## Computed maximum atomic spin moment and maximum gap near the Fermi level for a set of point defects in crystals that contain sulfur

This table gives calculated maximum atomic spin moment and maximum gap near the Fermi level for 7 point defects in crystals that contain sulfur. The method is rev-vdW-DF2, and the program is VASP.

\begin{tabular}{lrrrr}
\hline
crystal & crystal structure & defect & max. spin moment of an atom (μB) & max. gap near the Fermi level (eV) \\
\hline
W2Mo2Se7S & P3m1 & Fe-doped, cell of 36 atoms & 1.3 & 0.3 \\
W3Se2S4 & Cm & W-on-Se antisite (site 2 of 2), cell of 27 atoms & 1.3 & 0.3 \\
WMoSe2S2 & P-6m2 & W-on-Se antisite, cell of 24 atoms & 1.1 & 0.4 \\
Ga2SeS & R3m & Se-on-Ga antisite (next to 1 Ga and 3 Se), cell of 28 atoms & 0.2 & 0.6 \\
BPS4 & I222 & P vacancy, +2.4\% biaxial strain in the (001) plane, cell of 35 atoms & 0.1 & 1.0 \\
Ge4Se3S & Pm & 6.25\% Al & 0.1 & 0.4 \\
SnPb4Te2S3 & R3m & Pb vacancy (site 2 of 4), cell of 29 atoms & 0.0 & 0.7 \\
\hline
\end{tabular}

In general, the maximum atomic spin moment is smaller where the maximum gap near the Fermi level is larger, though not in every case. The tendency does not hold for the Se-on-Ga antisite in Ga2SeS and Ge4Se3S with 6.25% Al. The maximum gap near the Fermi level of the Se-on-Ga antisite in Ga2SeS is larger (0.6 eV against 0.4 eV), but its maximum atomic spin moment is larger (0.2 μB against 0.1 μB). The 3 crystals that contain tungsten have a mean maximum gap near the Fermi level of 0.3 eV, the others one of 0.7 eV.